**Crystals that contain platinum, density of states near the Fermi level and degree of spin polarisation near the Fermi level**

Values for density of states near the Fermi level and degree of spin polarisation near the Fermi level of 18 crystals that contain platinum come from r2SCAN+rVV10 calculations run in VASP 6.6.1. The crystal structures used here were relaxed with PBEsol first.

| crystal | DOS within 0.2 eV of the Fermi level (states/eV per atom) | degree of spin polarisation (%) |
|---|---|---|
| Ni2Pt (Immm) | 1.13 | 73 |
| Ni2PdPt2 (Imm2) | 1.03 | 65 |
| Fe3Pt (Cu3Au type) | 0.97 | 69 |
| CoPtRhRu (P4mm) | 0.97 | 25 |
| CoNi2Pt2 (Imm2) | 0.93 | 67 |
| Co5Ni4Pt (P3m1) | 0.89 | 69 |
| Fe2Pt (R32) | 0.82 | 63 |
| FeNi2Pt (Pmmm) | 0.77 | 58 |
| Co2NiPt (Cmmm) | 0.75 | 62 |
| Co3Pt2 (C2/m) | 0.71 | 60 |
| MnFe2Co5Pt2 (P4mm) | 0.58 | 38 |
| Fe2PdPt (I4/mmm) | 0.58 | 52 |
| FeNi2Pt (Pmma) | 0.56 | 55 |
| MnFeNi3Pt3 (P-4m2) | 0.46 | 35 |
| MnFe2PtGe2 (P3m1) | 0.45 | 31 |
| VPtTe4 (P2/m) | 0.42 | 25 |
| MnAgPtSn (F-43m) | 0.32 | 9 |
| FePtB2 (Amm2) | 0.29 | 17 |

At 73 %, the degree of spin polarisation near the Fermi level of Ni2Pt is the highest here. The degree of spin polarisation near the Fermi level of MnAgPtSn, 9 %, is the lowest. Crystals with a higher degree of spin polarisation near the Fermi level mostly have a higher density of states near the Fermi level too. Co3Pt2 and CoPtRhRu go against this: Co3Pt2 has the higher degree of spin polarisation near the Fermi level (60 % vs 25 %), yet its density of states near the Fermi level is lower (0.71 states/eV per atom vs 0.97 states/eV per atom). The degree of spin polarisation near the Fermi level averages 28 % over the 4 crystals that contain manganese and 54 % over the rest.